For 15 crystals of space group P4/mmm I calculated the maximum atomic spin moments with RPBE, using Quantum ESPRESSO 7.5. The results are in the table. All structures had been relaxed with PBE first, and the calculations here were done on those. I took the mean atomic mass directly from the formula, as it did not come out of the calculations.

```
crystal     mean atomic mass (u)  max. spin moment of an atom (μB)
La3TiAl2O9                 44.17                             0.394
LaVSO2                     50.78                             1.168
LaFeSO2                    51.76                             2.733
Ba2NbRuO6                  56.46                             0.749
MnFe3Co2                   56.72                             2.833
Fe3Co2Ni                   57.35                             2.813
Mn2ZnCu                    59.70                             3.387
TiNbPb2O6                  65.12                             0.237
Fe3Co2Pd                   65.30                             2.939
Fe2CoPd                    69.26                             2.925
Mn2ZnPd                    70.42                             3.701
Mn2ZnAg                    70.78                             3.479
Mn2ZnCd                    71.92                             3.288
Fe3Co2Pt                   80.08                             2.919
Mn2ZnAu                    93.06                             3.705
```

In terms of maximum atomic spin moment, Mn2ZnAu was at the top with 3.705 μB and TiNbPb2O6 at the bottom with 0.237 μB. Crystals with a higher mean atomic mass mostly had a larger maximum atomic spin moment as well. One exception was TiNbPb2O6: its mean atomic mass was higher than that of LaFeSO2 (65.12 u against 51.76 u), yet its maximum atomic spin moment was smaller (0.237 μB against 2.733 μB). Similar mean atomic mass did not mean similar maximum atomic spin moment here: Ba2NbRuO6 and Fe3Co2Ni had 56.46 u and 57.35 u, but 0.749 μB and 2.813 μB. Down one group, the maximum atomic spin moment increased at each step, as the series Mn2ZnCu 3.387 μB, Mn2ZnAg 3.479 μB, Mn2ZnAu 3.705 μB showed.